# Values of mean nearest-neighbour distance and surface energy for films that contain lithium

Calculations with MACE-MPA-0 in MACE gave mean nearest-neighbour distance and surface energy for 8 films that contain lithium. The table collects the results.

| crystal | crystal structure | film | mean nearest-neighbour distance (Å) | surface energy (J/m²) |
|---|---|---|---|---|
| Li2IrReO6(11-20) | R-3 | 10.3 Å | 1.8913 | 0.941 |
| Li3SbO4(100) | I4/mmm | 10.4 Å | 1.9999 | 0.503 |
| LiGaS2(100) | Pna2_1 | 13.1 Å | 2.2881 | 0.481 |
| Li2ScBiS4(010) | C2/m | 5.7 Å | 2.4922 | 0.722 |
| Li2Se(110) | antifluorite | 17.0 Å | 2.5748 | 0.421 |
| Li2AlAg(110) | F-43m | 8.8 Å | 2.6557 | 0.784 |
| LiZn3(0001) | P6_3/mmc | 8.6 Å | 2.7414 | 0.724 |
| Na2Li4InSb(10-10) | R-3m | 6.9 Å | 2.8740 | 0.508 |

The surface energy ranges from 0.421 J/m² for Li2Se(110) to 0.941 J/m² for Li2IrReO6(11-20). The surface energy does not follow the mean nearest-neighbour distance in any clear way here.